Table of band gaps for crystals of three elements

We calculated the band gaps of 8 crystals of three elements. The method was LDA, and the program was CP2K 2026.2. The results are in the table. The geometries came from an earlier relaxation with PBEsol. No calculation was needed for the mean atomic mass. The formula fixed it.

```
crystal,mean atomic mass (u),band gap (eV)
MgCuSn (half-Heusler),68.85,0.0
Sc3GeC2 (P6_3/mmc),38.59,0.0
Mn3Co3Ni2 (P4mm),57.37,0.0
CrFeAs2 (Pmc2_1),64.42,0.0
GaInN2 (P-4m2),53.14,0.3
ScAlN2 (Imma),24.99,0.7
KLaTe2 (R-3m),108.30,1.3
MgZn2S3 (C222),41.87,2.2
```

We looked for a link between band gap and mean atomic mass. The table showed none that was clear.